Densities of states near the Fermi level of crystals of three elements

The table gives calculated values of the densities of states near the Fermi level for 16 crystals of three elements. The calculations were done in FLEUR MaX-R8.1 with WC. A separate method, PBEsol, was used to relax the crystal structures before these calculations were made. The mean atomic mass in the table is not a result of the calculations. It follows directly from the formula of each crystal.

| crystal | DOS within 0.2 eV of the Fermi level (states/eV per atom) | mean atomic mass (u) |
|---|---|---|
| Ag3Hg3P2 (Pmmm) | 0.38 | 123 |
| Hf4TaC5 (I4/mmm) | 0.19 | 95 |
| Cu3Ag3Sn2 (Pm) | 0.29 | 94 |
| HfPd2Si2 (I4/mmm) | 0.49 | 90 |
| Zr2ZnPd (Heusler) | 1.38 | 89 |
| TaNbGa6 (C2/m) | 0.17 | 87 |
| W2MoN3 (P-6m2) | 0.53 | 84 |
| Ni3PtGe4 (Cmmm) | 0.50 | 83 |
| Hf3VC4 (Pm-3m) | 0.33 | 79 |
| VFe2Sn (Heusler) | 1.05 | 70 |
| ZrPtSi4 (Amm2) | 0.47 | 66 |
| BaZn2P2 (I4/mmm) | 0.05 | 66 |
| TaSiC2 (P6_3mc) | 0.34 | 58 |
| Fe3CoNi2 (P3m1) | 1.36 | 57 |
| Ga2AsN (P3m1) | 0.14 | 57 |
| NiSbO3 (R-3c) | 0.45 | 46 |

Of the crystals in the table, Zr2ZnPd has the highest density of states near the Fermi level, at 1.38 states/eV per atom, and BaZn2P2 has the lowest density of states near the Fermi level, at 0.05 states/eV per atom. Knowing the density of states near the Fermi level of a crystal here does not say much about its mean atomic mass. With 1.38 states/eV per atom and 1.36 states/eV per atom, Zr2ZnPd and Fe3CoNi2 are very close in density of states near the Fermi level. Their mean atomic mass, however, is 89 u for Zr2ZnPd and 57 u for Fe3CoNi2.